### Computed minimum direct gap and formation energy for crystals that contain aluminium

This table covers 8 crystals that contain aluminium. Its columns give the minimum direct gap and formation energy, computed with LDA using CP2K. The mean atomic mass is the exception among the columns. It follows from the formula alone.

| crystal | minimum direct gap (eV) | mean atomic mass (u) | formation energy (eV/atom) |
|---|---|---|---|
| Al4GaSb5 (R3m) | 0.7 | 78.6 | −0.1872 |
| GaAlN2 (P4/mmm) | 2.2 | 31.2 | −0.9720 |
| AlBiS3 (P3m1) | 1.4 | 66.4 | −0.7057 |
| Al4GaSb5 (Imm2) | 1.2 | 78.6 | −0.1870 |
| AlGa5N6 (Pm) | 2.2 | 38.3 | −0.9624 |
| ScAlN2 (I4_1/amd) | 0.9 | 25.0 | −1.9151 |
| AlGa2BAs4 (R3m) | 0.2 | 59.6 | −0.1454 |
| AlB3As4 (Imm2) | 0.7 | 44.9 | 0.5475 |

The formation energy and the minimum direct gap tend to go opposite ways. A higher formation energy usually comes with a smaller minimum direct gap. There can be exceptions. Compare AlBiS3 with ScAlN2. The formation energy is −0.7057 eV/atom for AlBiS3 and −1.9151 eV/atom for ScAlN2. The minimum direct gap is 1.4 eV for AlBiS3 and 0.9 eV for ScAlN2. So here the trend breaks, since the minimum direct gap of AlBiS3 is larger.